**Calculated Fermi velocity, formation energy and volume per atom for crystals of space group P4/mmm**

For 10 crystals of space group P4/mmm, I calculated the Fermi velocity, formation energy and volume per atom with PBE in Quantum ESPRESSO, and the results are in the table below. Unlike the other columns, the mean atomic mass is simply worked out from the formula.

\begin{tabular}{lrrrr}
\hline
crystal & mean Fermi velocity (×10⁵ m/s) & mean atomic mass (u) & formation energy (eV/atom) & volume per atom (Å³) \\
\hline
LiCuF2 & 2.0 & 27.12 & -1.776 & 11.058 \\
CuScO2 & 5.0 & 35.12 & -1.778 & 10.673 \\
Al2CoCu & 5.3 & 44.11 & -0.391 & 12.454 \\
CdCuO2 & 6.2 & 51.99 & -0.665 & 11.998 \\
CoIrSi2 & 3.1 & 76.83 & -0.334 & 12.070 \\
Al2CuIr & 7.1 & 77.43 & -0.564 & 13.522 \\
Al2PtRh & 6.0 & 87.99 & -0.988 & 14.139 \\
AlIn3 & 9.8 & 92.86 & 0.095 & 24.874 \\
TeSe & 14.2 & 103.29 & 0.101 & 27.595 \\
TiW & 3.9 & 115.85 & 0.146 & 16.518 \\
\hline
\end{tabular}

There is a tendency for a larger volume per atom to come with a higher mean atomic mass. LiCuF2 doesn't follow this. Its volume per atom is larger than that of CuScO2 (11.058 Å³ against 10.673 Å³), yet its mean atomic mass, 27.12 u, is lower than the 35.12 u of CuScO2.

The 5 crystals that contain copper have a mean volume per atom of 11.941 Å³, and the others one of 19.039 Å³. The largest volume per atom belongs to TeSe (27.595 Å³), while CuScO2 has the smallest (10.673 Å³).